## Crystals of two elements: mean nearest-neighbour distance and formation energy

This table covers 11 crystals of two elements. Their mean nearest-neighbour distance and formation energy were calculated in GPAW 26.7.0 at the PBEsol level.

| crystal | structure | mean nearest-neighbour distance (Å) | formation energy (eV/atom) |
|---|---|---|---|
| Si2C | Imma | 1.818 | 0.3826 |
| Ge4C | C2/m | 2.106 | 0.3647 |
| CoMo | CsCl type | 2.569 | 0.2728 |
| CoPd | CsCl type | 2.560 | 0.2109 |
| Ge5Pb | P2_1 | 2.538 | 0.1696 |
| Fe3Cu | Cu3Au type | 2.499 | 0.1375 |
| HfCd2 | P6_3/mmc | 2.880 | 0.0354 |
| SnP | rock salt | 2.755 | -0.0880 |
| Li3Ag2 | P4/mmm | 2.720 | -0.1509 |
| Nb3Ga | Pm-3n | 2.635 | -0.2101 |
| LuS | rock salt | 2.656 | -1.9519 |

The largest mean nearest-neighbour distance in the table belongs to HfCd2 (2.880 Å), the smallest to Si2C (1.818 Å). As the formation energy rises, the mean nearest-neighbour distance mostly drops, though not in every case. CoMo runs against this trend: its formation energy is higher than that of Fe3Cu (0.2728 eV/atom against 0.1375 eV/atom), yet its mean nearest-neighbour distance, at 2.569 Å, is larger than the 2.499 Å of Fe3Cu.